Point defects in crystals that contain oxygen: change in volume per atom, distance to the site's neighbours and gap between filled and empty levels

We calculated the change in volume per atom, distance to the site's neighbours and gap between filled and empty levels of 18 point defects in crystals that contain oxygen with HSE06 in the unnamed code, and the table summarizes the results.

<table>
<tr><th>crystal</th><th>crystal structure</th><th>defect</th><th>change in volume (%)</th><th>mean distance to neighbours (Å)</th><th>gap between filled and empty levels (eV)</th></tr>
<tr><td>CaWO4</td><td>I4_1/a</td><td>25% Ba</td><td>7.37</td><td>2.660</td><td>5.9</td></tr>
<tr><td>Sr2TaAlO6</td><td>Fm-3m</td><td>16.7% S</td><td>29.64</td><td>2.546</td><td>5.2</td></tr>
<tr><td>GaAgO2</td><td>Pna2_1</td><td>Se-doped, cell of 32 atoms</td><td>3.87</td><td>2.375</td><td>1.2</td></tr>
<tr><td>Ba2LaRuO6</td><td>P-1</td><td>Se-doped, cell of 40 atoms</td><td>3.75</td><td>2.400</td><td>2.0</td></tr>
<tr><td>BiVO4</td><td>I4_1/a</td><td>As-doped, cell of 24 atoms</td><td>3.51</td><td>2.554</td><td>3.6</td></tr>
<tr><td>SnO2</td><td>Pa-3</td><td>Mn-doped, cell of 48 atoms</td><td>-1.47</td><td>1.946</td><td>2.9</td></tr>
<tr><td>Ta2O5</td><td>Pmmn</td><td>12.5% V</td><td>-1.67</td><td>1.910</td><td>3.2</td></tr>
<tr><td>HfO2</td><td>P4_2/nmc</td><td>Cr-doped, cell of 24 atoms</td><td>-2.26</td><td>1.825</td><td>4.3</td></tr>
<tr><td>Ba2LaTaO6</td><td>R-3</td><td>F-doped, cell of 30 atoms</td><td>0.89</td><td>2.287</td><td>0.0</td></tr>
<tr><td>Y2Si2O7</td><td>C2/m</td><td>16.7% Sc</td><td>-2.28</td><td>2.129</td><td>6.7</td></tr>
<tr><td>SrRuP2O8</td><td>C2/m</td><td>Si-doped, cell of 36 atoms</td><td>0.90</td><td>1.620</td><td>0.3</td></tr>
<tr><td>La3NbO7</td><td>Pnma</td><td>Eu-doped, cell of 44 atoms</td><td>-0.61</td><td>2.368</td><td>3.3</td></tr>
<tr><td>Sc2Ge2O7</td><td>C2/m</td><td>S-doped, cell of 33 atoms</td><td>2.06</td><td>2.107</td><td>5.2</td></tr>
<tr><td>ScNbO4</td><td>P2/c</td><td>12.5% V</td><td>-0.99</td><td>1.915</td><td>4.3</td></tr>
<tr><td>Ba5Ta4O15</td><td>P-3m1</td><td>Cs-doped, cell of 24 atoms</td><td>1.02</td><td>2.914</td><td>0.0</td></tr>
<tr><td>GaCuO2</td><td>Pna2_1</td><td>Al-doped, cell of 32 atoms</td><td>-0.87</td><td>1.769</td><td>1.2</td></tr>
<tr><td>ZrO2</td><td>P2_1/c</td><td>Sn-doped, cell of 24 atoms</td><td>0.13</td><td>2.158</td><td>5.1</td></tr>
<tr><td>LaNbO4</td><td>I4_1/a</td><td>12.5% Hf</td><td>0.25</td><td>1.974</td><td>0.0</td></tr>
</table>

Of all the crystals listed, Cs-doped Ba5Ta4O15 has the largest distance to the site's neighbours, at 2.914 Å. The smallest value belongs to Si-doped SrRuP2O8, at 1.620 Å. Crystals with a larger distance to the site's neighbours mostly have a larger change in volume per atom as well, though this is a tendency and not a strict rule. Y2Si2O7 with 16.7% Sc and Si-doped SrRuP2O8 go against this trend. Y2Si2O7 with 16.7% Sc has the larger distance to the site's neighbours of the two (2.129 Å against 1.620 Å), yet its change in volume per atom (-2.28 %) is smaller than that of Si-doped SrRuP2O8 (0.90 %). Averaged over the 3 crystals that contain barium, the distance to the site's neighbours is 2.534 Å. For the remaining crystals the mean is 2.124 Å.